### Density of states at the Fermi level and density of crystals of space group Cmmm

For this report, 6 crystals of space group Cmmm were studied. Their density of states at the Fermi level and density, as calculated with PBE in CP2K, are shown in the table. The mean atomic mass does not come from the calculations, since it is fixed by the chemical formula.

```
crystal,DOS at the Fermi level (states/eV per atom),mean atomic mass (u),density (g/cm³)
HfTa,1.7,180,14.890
ZrTa,1.7,136,11.161
TiMo,1.2,72,7.450
NbMo,0.6,94,9.241
NbSbSe4,0.3,88,5.250
NbAsSe4,0.3,81,5.258
```

The highest density is found for HfTa and the lowest for NbSbSe4, with values of 14.890 g/cm³ and 5.250 g/cm³. Crystals with a higher density mostly have a higher density of states at the Fermi level as well, although this is a tendency and not a strict rule. NbMo and TiMo go against this tendency. NbMo has the higher density of the two (9.241 g/cm³ against 7.450 g/cm³), but its density of states at the Fermi level (0.6 states/eV per atom) is lower than that of TiMo (1.2 states/eV per atom). Taking only the 3 crystals that contain niobium, the mean density comes out as 6.583 g/cm³, compared with 11.167 g/cm³ for the remaining ones.